### Crystals of two elements compared by volume per atom, band gap and density

For 12 crystals of two elements, we calculated the volume per atom, band gap and density with rVV10 in the unnamed plane-wave code, and the results are listed in the table. The mean atomic mass in the table is not a calculated result. It follows directly from the chemical formula.

\begin{tabular}{lrrrr}
\hline
crystal & volume per atom (Å³) & band gap (eV) & mean atomic mass (u) & density (g/cm³) \\
\hline
AlSe (C2/m) & 26.531 & 1.2 & 52.98 & 3.32 \\
PdSe2 (P6\_3/mmc) & 21.883 & 0.0 & 88.12 & 6.69 \\
SnO (zinc blende) & 20.733 & 0.0 & 67.35 & 5.39 \\
HfS3 (P2\_1/m) & 21.017 & 1.2 & 68.67 & 5.43 \\
InS (R3m) & 27.236 & 0.4 & 73.44 & 4.48 \\
SnTe2 (CdI2 type) & 32.834 & 0.0 & 124.64 & 6.30 \\
CrS2 (CdI2 type) & 17.690 & 0.0 & 38.71 & 3.63 \\
TiSe2 (P6\_3/mmc) & 22.863 & 0.0 & 68.60 & 4.98 \\
SiTe2 (CdI2 type) & 28.655 & 0.0 & 94.43 & 5.47 \\
CsF (rock salt) & 26.790 & 5.1 & 75.95 & 4.71 \\
NbO2 (Cm) & 12.598 & 0.0 & 41.63 & 5.49 \\
GeSe2 (I-42d) & 27.625 & 1.0 & 76.86 & 4.62 \\
\hline
\end{tabular}

The volume per atom runs from 12.598 Å³ for NbO2 up to 32.834 Å³ for SnTe2. As a rule, the crystals with a higher mean atomic mass also have a larger volume per atom, though the rule is not strict. A counterexample is PdSe2, which has a higher mean atomic mass than InS (88.12 u against 73.44 u) and still a volume per atom that is smaller (21.883 Å³ against 27.236 Å³).